This entry collects elastic constant C12, volume per atom, formation energy and transverse speed of sound of 11 crystals that contain tin. We calculated everything with PBE, using CP2K 2026.2.

| crystal | structure | C12 (GPa) | volume per atom (Å³) | formation energy (eV/atom) | transverse speed of sound (km/s) |
|---|---|---|---|---|---|
| SnSiO4 | I-4m2 | 99.8 | 11.597 | -1.78 | 3.6 |
| GeSnO3 | cubic perovskite | 78.5 | 13.445 | -0.85 | 3.5 |
| Sn3PbS4 | R-3m | 27.5 | 25.812 | -0.44 | 2.4 |
| SiSn | zinc blende | 35.3 | 28.182 | 0.18 | 2.9 |
| Ba2TiSnO6 | Fm-3m | 85.8 | 14.075 | -2.58 | 3.9 |
| CuAuSnBi | P3m1 | 64.6 | 23.260 | -0.01 | 1.5 |
| FeRu2Sn | Heusler | 151.2 | 15.392 | 0.07 | 2.9 |
| Sc3SnB | Pm-3m | 28.3 | 20.203 | -0.62 | 4.0 |
| MgSnO3 | R-3 | 103.7 | 11.960 | -1.94 | 3.7 |
| SiSnC2 | I-42d | 95.6 | 13.219 | 0.34 | 4.9 |
| WSn2 | P6_422 | 69.3 | 20.404 | 0.68 | 2.3 |

The elastic constant C12 of FeRu2Sn is highest in the table at 151.2 GPa, while that of Sn3PbS4 is lowest at 27.5 GPa. On the whole, crystals with a larger volume per atom have a lower elastic constant C12, though not every pair follows this. Compare FeRu2Sn with SiSnC2: volume per atom is 15.392 Å³ and 13.219 Å³, elastic constant C12 is 151.2 GPa and 95.6 GPa. So FeRu2Sn has the larger volume per atom but the higher elastic constant C12. CuAuSnBi also goes against the trend when compared with Sc3SnB. It has the larger volume per atom, 23.260 Å³ to 20.203 Å³, and still its elastic constant C12 of 64.6 GPa is higher than the 28.3 GPa found for Sc3SnB.